Crystals of the CsCl type: electron mean free path at 300 K and maximum zone-centre phonon frequency without LO shift

The table below covers 8 crystals of the CsCl type. The electron mean free path at 300 K and maximum zone-centre phonon frequency without LO shift in it were calculated with r2SCAN, using the unnamed code.

| crystal | electron mean free path at 300 K (nm) | max. phonon at Γ, no LO shift (cm⁻¹) |
|---|---|---|
| ZrRu | 35.27 | 187.29 |
| MgAg | 25.90 | 205.24 |
| BeNi | 16.85 | 503.55 |
| NbW | 15.69 | 232.87 |
| TaMo | 15.61 | 227.72 |
| ScRu | 11.08 | 213.42 |
| MgSc | 5.41 | 269.48 |
| LaMg | 2.92 | 200.77 |

Among these crystals, ZrRu has the longest electron mean free path at 300 K, 35.27 nm, while LaMg has the shortest, 2.92 nm. So here the electron mean free path at 300 K doesn't follow the maximum zone-centre phonon frequency without LO shift in any obvious way.